Crystals that contain sulfur, transverse speed of sound and Young's modulus

Table of transverse speed of sound and Young's modulus, calculated with r2SCAN in GPAW, covering 12 crystals that contain sulfur. The mean atomic mass is not a calculated result but follows from the formula.

```
crystal	structure	mean atomic mass (u)	transverse speed of sound (km/s)	Young's modulus (GPa)
Li3SbS4	P-43m	34	1.8	14.95
ScMnS2	P4/mmm	41	3.5	124.06
ZnCu2SiS4	I-4	44	3.1	99.88
AlInS3	R3c	48	3.2	106.20
ZnInCdCuS4	I-4	61	2.4	69.14
AlCd2AgS4	I-42m	61	2.1	51.32
NbS	NiAs type	62	4.0	266.67
ZnHgSeS	Pmm2	94	1.8	56.31
CdHgS2	P4/mmm	94	1.9	73.30
ZnCd3Te2SeS	Pm	96	1.8	44.98
Sn3TeSeS	P3m1	99	1.8	48.06
Hg4SeS3	P-43m	122	1.3	36.72
```

Most crystals with a higher transverse speed of sound have a higher Young's modulus too, but the trend is not strict. Li3SbS4 goes against this: its transverse speed of sound is higher than that of Hg4SeS3 (1.8 km/s against 1.3 km/s), yet its Young's modulus of 14.95 GPa is lower than the 36.72 GPa of Hg4SeS3. Mean transverse speed of sound: 1.7 km/s for the 4 crystals that contain selenium, 2.8 km/s for the rest.